This table contains 9 crystals of three elements together with their transverse speed of sound and maximum zone-centre phonon frequency without LO shift, each calculated with PET-OMAD-S as implemented in UPET.

```
crystal            transverse speed of sound (km/s)  max. phonon at Γ, no LO shift (cm⁻¹)
KNaTe (P4/nmm)                                1.720                                 185.3
HfTiSi4 (F222)                                3.801                                 387.8
Al5GaN6 (P4/mmm)                              6.539                                 815.5
YOF (R-3m)                                    3.407                                 461.0
Nb3Ru2N5 (R-3m)                               3.644                                 610.3
Ca4P2O (I4/mmm)                               4.132                                 461.1
TaNbN2 (Pmm2)                                 4.092                                 568.7
SrMgSe2 (P4/mmm)                              2.666                                 208.3
AlInS3 (P6_3/mmc)                             2.796                                 450.6
```

The maximum zone-centre phonon frequency without LO shift tends to increase with the transverse speed of sound: crystals whose transverse speed of sound is higher mostly have a higher maximum zone-centre phonon frequency without LO shift. HfTiSi4 and YOF do not follow this trend. HfTiSi4 has the higher transverse speed of sound (3.801 km/s against 3.407 km/s), but its maximum zone-centre phonon frequency without LO shift is lower (387.8 cm⁻¹ against 461.0 cm⁻¹). Ca4P2O and Nb3Ru2N5 also depart from the trend. Ca4P2O has the higher transverse speed of sound (4.132 km/s against 3.644 km/s) but the lower maximum zone-centre phonon frequency without LO shift (461.1 cm⁻¹ against 610.3 cm⁻¹). For the 3 crystals that contain nitrogen, the mean transverse speed of sound is 4.758 km/s. For the remaining crystals it is 3.087 km/s.